## Crystals of four elements, calculated net spin moment per atom and density of states near the Fermi level

Below are net spin moment per atom and density of states near the Fermi level of 6 crystals of four elements. We calculated them with Quantum ESPRESSO 7.5 at the PBE+D2 level. The geometries come from an earlier relaxation with rev-vdW-DF2.

| crystal | structure | net moment per atom (μB) | DOS within 0.2 eV of the Fermi level (states/eV per atom) |
|---|---|---|---|
| Mo2GeSnTe6 | R3 | 0.419 | 0.434 |
| VNiBr2N2 | P-6m2 | 0.398 | 0.797 |
| VGe2SbTe5 | P3m1 | 0.231 | 0.443 |
| VGe2SbSe5 | P3m1 | 0.224 | 0.351 |
| VFeBr2N2 | P-6m2 | 0.749 | 0.379 |
| TiMnSe2Br2 | Pmm2 | 0.815 | 0.411 |

The net spin moment per atom ranges from 0.224 μB for VGe2SbSe5 to 0.815 μB for TiMnSe2Br2. Knowing the density of states near the Fermi level tells little about the net spin moment per atom here.